We used the unnamed code with HSE06+D4 to calculate the band gaps of 7 crystals that contain silicon. The table shows the values. Structural relaxation had been done with PBEsol before these calculations. The mean atomic mass needs no calculation. It follows from the formula.

```
crystal          band gap (eV)  mean atomic mass (u)
SiC (R3m)                2.925                  20.0
MgSiN2 (Pna2_1)          5.501                  20.1
Si3N4 (P31c)             6.106                  20.0
SiO2 (P4_12_12)          7.371                  20.0
Al2SiO5 (Cmcm)           7.561                  20.3
Al2SiO5 (P-1)            7.603                  20.3
Al2SiO5 (C2/c)           7.798                  20.3
```

The band gap ranges from 2.925 eV for SiC to 7.798 eV for Al2SiO5 (C2/c). Crystals with a higher mean atomic mass mostly have a larger band gap as well. Compare MgSiN2 and SiO2. The mean atomic mass is 20.1 u for MgSiN2 and 20.0 u for SiO2. The band gap of MgSiN2, 5.501 eV, is nevertheless smaller than that of SiO2, 7.371 eV.